We calculated the maximum zone-centre phonon frequency without LO shift, minimum optical phonon frequency and maximum atomic spin moment of 10 crystals that contain palladium with PBEsol, running the calculations in VASP 6.6.1. The table gathers the results.

<table>
<tr><th>crystal</th><th>max. phonon at Γ, no LO shift (cm⁻¹)</th><th>min. optical phonon at Γ (cm⁻¹)</th><th>max. spin moment of an atom (μB)</th></tr>
<tr><td>Ni5Pd (P2/m)</td><td>306.82</td><td>103.4</td><td>0.7</td></tr>
<tr><td>Co3Pd (Cu3Au type)</td><td>242.95</td><td>103.8</td><td>1.7</td></tr>
<tr><td>FeCoPdPt (Pmmm)</td><td>230.74</td><td>111.7</td><td>3.0</td></tr>
<tr><td>Ni3Pd (Cmmm)</td><td>300.55</td><td>113.3</td><td>0.7</td></tr>
<tr><td>CoNiPd2 (Pmm2)</td><td>241.05</td><td>122.2</td><td>1.9</td></tr>
<tr><td>Fe2PdRu (P4/mmm)</td><td>237.26</td><td>126.9</td><td>2.8</td></tr>
<tr><td>Co3Pd (Imm2)</td><td>305.19</td><td>134.8</td><td>1.7</td></tr>
<tr><td>FePd3 (Cu3Au type)</td><td>224.53</td><td>135.4</td><td>3.2</td></tr>
<tr><td>CoNi2Pd (F-43m)</td><td>247.63</td><td>174.4</td><td>1.9</td></tr>
<tr><td>Ni3Pd (Fm-3m)</td><td>244.11</td><td>178.7</td><td>0.6</td></tr>
</table>

In this table, maximum zone-centre phonon frequency without LO shift and maximum atomic spin moment tend to pull against each other, with a higher maximum zone-centre phonon frequency without LO shift in most cases pairing with a smaller maximum atomic spin moment. The trend breaks for Co3Pd (Imm2) and Ni3Pd (Fm-3m): Co3Pd (Imm2) has a higher maximum zone-centre phonon frequency without LO shift (305.19 cm⁻¹, against 244.11 cm⁻¹ for Ni3Pd (Fm-3m)), but the maximum atomic spin moment of Co3Pd (Imm2) is larger, at 1.7 μB against 0.6 μB. Start by finding the ends of the range. FePd3 has the largest maximum atomic spin moment in the table, 3.2 μB, and Ni3Pd (Fm-3m) has the smallest maximum atomic spin moment, 0.6 μB.